## Oxygen vacancies in crystals that contain oxygen, calculated maximum shift of a host atom, outward shift of the neighbours and defect formation energy

Calculations with PET-OMat-S+D3(BJ) in UPET were carried out for 8 oxygen vacancies in crystals that contain oxygen. The table lists the resulting maximum shift of a host atom, outward shift of the neighbours and defect formation energy.

```
crystal  crystal structure                                     defect  max. shift of a host atom (Å)  mean outward shift of neighbours (Å)  defect formation energy (eV)
Al2O3                  R3m  O vacancy (site 2 of 3), cell of 34 atoms                            0.7                                -0.112                         1.608
GeO2                P3_221                O vacancy, cell of 26 atoms                            0.3                                -0.259                         0.688
SiO2                  Ima2  O vacancy (site 3 of 3), cell of 35 atoms                            0.3                                -0.317                         1.168
ZnO               wurtzite                O vacancy, cell of 35 atoms                            0.2                                -0.209                         0.908
TiO2                 Fd-3m                O vacancy, cell of 23 atoms                            0.2                                -0.112                         1.655
HfO2                P2_1/c  O vacancy (3-fold site), cell of 23 atoms                            0.2                                -0.035                         1.248
ZrO2              P4_2/nmc                O vacancy, cell of 23 atoms                            0.1                                -0.056                         0.795
MgO              rock salt                O vacancy, cell of 53 atoms                            0.0                                -0.007                         1.675
```

The maximum shift of a host atom was largest for the O vacancy in Al2O3 (0.7 Å) and smallest for the O vacancy in MgO (0.0 Å). As a rule, where the outward shift of the neighbours was larger, the maximum shift of a host atom was smaller. Against the tendency, the O vacancy in Al2O3 shows a larger outward shift of the neighbours than the O vacancy in GeO2 (-0.112 Å vs. -0.259 Å), while its maximum shift of a host atom is larger (0.7 Å vs. 0.3 Å).

All defects were neutral, and their energies referred to atoms exchanged with the pure elements.